# Shear modulus and longitudinal speed of sound in a set of crystals that contain oxygen

Calculations with MACE-MPA-0+D3(BJ), performed in MACE 0.3.16, provide the shear modulus and longitudinal speed of sound of the 14 crystals that contain oxygen tabulated below.

```
crystal     structure  shear modulus (GPa)  longitudinal speed of sound (km/s)
Mg6TeSeO12        R-3                   74                                7.54
Sr2HfGeO6       Fm-3m                  106                                6.70
YGaO3             R32                   62                                6.67
YNbO4            P2/c                   63                                6.56
Ba2SrTi3O9         Cm                   68                                6.21
Sc2AlAg3O6       C2/m                   55                                6.07
Zn3CdO4          R-3m                   60                                5.92
Mg2Zn5CdO8         Pm                   36                                5.84
Ge3SnO7            C2                   46                                5.63
Lu2TaNbO8          P2                   65                                5.21
Ba3SrO8          Immm                   32                                4.94
CaHgO2           R-3m                   14                                3.76
HfSi2GeO8          C2                   19                                3.35
NaTeHO4        P2_1/c                   11                                2.90
```

Among the entries, Mg6TeSeO12 has the highest longitudinal speed of sound, at 7.54 km/s, and NaTeHO4 has the lowest longitudinal speed of sound, at 2.90 km/s. The longitudinal speed of sound and the shear modulus show a broad tendency to go together. Crystals with a higher longitudinal speed of sound mostly also have a higher shear modulus.

A counterexample is provided by Sc2AlAg3O6 and Lu2TaNbO8. The former has the higher longitudinal speed of sound, 6.07 km/s as opposed to 5.21 km/s, but the lower shear modulus, 55 GPa as opposed to 65 GPa. Another case of this kind concerns YGaO3 and Ba2SrTi3O9. The longitudinal speed of sound of YGaO3, at 6.67 km/s, is higher than the 6.21 km/s found for Ba2SrTi3O9. Nevertheless, its shear modulus is lower, with 62 GPa compared with 68 GPa. The crystals Sr2HfGeO6 and YGaO3 have nearly the same longitudinal speed of sound (6.70 km/s and 6.67 km/s) but clearly different values of shear modulus (106 GPa and 62 GPa).